### Results for crystals that contain antimony: formation energy and mean nearest-neighbour distance

The following 10 crystals that contain antimony were calculated with rev-vdW-DF2 in VASP, and the table gives their formation energy and mean nearest-neighbour distance. Mean atomic masses follow from the formula of each crystal and are not results of the calculations.

```
crystal     structure  mean atomic mass (u)  formation energy (eV/atom)  mean nearest-neighbour distance (Å)
B2SbN            Imm2                 39.35                       0.587                                1.637
GaGeSb3Te7       P3m1                116.74                      -0.127                                2.974
MnBeSbCl           Cm                 55.29                      -0.167                                2.295
B2SbN3           Amm2                 30.90                      -0.269                                1.558
Bi2Sb2Se3        R-3m                128.34                      -0.277                                2.931
BiSb3Te3S3         Cm                105.32                      -0.283                                2.859
MnNiSb2S6          C2                 54.95                      -0.329                                2.365
GeBi3SbSe7       P3m1                114.51                      -0.339                                2.875
MnSbS3           C2/m                 54.58                      -0.437                                2.375
Hg2Sb2O5        P-3m1                 80.52                      -0.714                                2.355
```

The largest mean nearest-neighbour distance in the table belongs to GaGeSb3Te7 (2.974 Å), the smallest to B2SbN3 (1.558 Å). Crystals with a higher mean atomic mass tend to have a larger mean nearest-neighbour distance as well, though not in every case. A counterexample is MnBeSbCl against MnSbS3: its mean atomic mass is higher (55.29 u against 54.58 u), but its mean nearest-neighbour distance of 2.295 Å is smaller than the 2.375 Å of MnSbS3.